The table lists Young's modulus, Debye temperature and maximum zone-centre phonon frequency without LO shift for 12 crystals that contain silicon, calculated with PET-OMAD-S in UPET.

| crystal | structure | Young's modulus (GPa) | elastic Debye temperature (K) | max. phonon at Γ, no LO shift (cm⁻¹) |
|---|---|---|---|---|
| Si4Ge5Sn | I-4m2 | 94.01 | 340.7 | 390.1 |
| SiSn | Imm2 | 61.74 | 255.8 | 411.8 |
| W3Si4 | I4/mmm | 374.85 | 503.0 | 415.5 |
| SrSi2 | I4_1/amd | 92.39 | 380.4 | 437.4 |
| HfTiSi4 | Amm2 | 228.52 | 518.2 | 445.9 |
| HfTi2TaSi8 | Pm | 224.96 | 507.8 | 448.3 |
| Zr2TiMoSi8 | Amm2 | 211.46 | 546.9 | 449.0 |
| LuCu2Si2 | I4/mmm | 151.11 | 365.5 | 473.5 |
| ScCu2Si2 | I4/mmm | 156.15 | 462.5 | 518.8 |
| Si5C | I-4m2 | 158.23 | 642.1 | 595.6 |
| TiNbSiC | R3m | 165.60 | 466.6 | 665.9 |
| Si2SnC3 | Cmc2_1 | 324.94 | 755.3 | 806.9 |

Debye temperature tends to be higher where Young's modulus is higher. One exception: the Young's modulus of W3Si4 is higher than that of Si5C, 374.85 GPa against 158.23 GPa, yet its Debye temperature, 503.0 K, is lower than 642.1 K. W3Si4 has the highest Young's modulus at 374.85 GPa. SiSn has the lowest Young's modulus at 61.74 GPa.